Using SevenNet-l3i5 as implemented in SevenNet, the volume per atom and formation energy were calculated for 11 crystals with the rock-salt structure. The results are shown below.

\begin{tabular}{lrr}
\hline
crystal & volume per atom (Å³) & formation energy (eV/atom) \\
\hline
MoN & 10.3 & -0.037 \\
SrO & 17.6 & -2.730 \\
SnC & 13.7 & 1.229 \\
FeN & 8.5 & 0.175 \\
BaSe & 37.4 & -2.062 \\
NaH & 14.0 & -0.184 \\
CuTe & 20.6 & 0.012 \\
MgSe & 20.9 & -1.215 \\
NbP & 16.4 & -0.735 \\
CuSe & 16.8 & -0.058 \\
BaO & 22.1 & -2.509 \\
\hline
\end{tabular}

In this set, no crystal has a formation energy above that of SnC (1.229 eV/atom), and none has one below that of SrO (−2.730 eV/atom). Crystals with a larger volume per atom mostly have a lower formation energy. Check CuTe and NaH for yourself. CuTe has the larger volume per atom (20.6 Å³, against 14.0 Å³ for NaH), yet its formation energy (0.012 eV/atom) is higher than that of NaH (−0.184 eV/atom).